The values in the table were not taken from experiment but calculated with r2SCAN in the unnamed code: they gave the lattice parameter a and formation energy of 12 crystals of space group Pmc2_1 that contain silicon.

```
crystal	a (Å)	formation energy (eV/atom)
ZrTiSi2	3.72	-0.854
ScNbSi2	3.72	-0.769
NiIrSi2	3.30	-0.608
CoPtSi2	3.38	-0.592
Ti2SiC	3.18	-0.550
Ni3PtSi4	3.40	-0.523
Zr2SiC	3.42	-0.517
TiPtSi2	3.83	-0.515
NiPdSi2	3.38	-0.483
Ni3PdSi4	3.34	-0.461
CoNiSi2	3.14	-0.460
HfPdSi2	3.61	-0.458
```

We found no clear connection between formation energy and lattice parameter a among these crystals.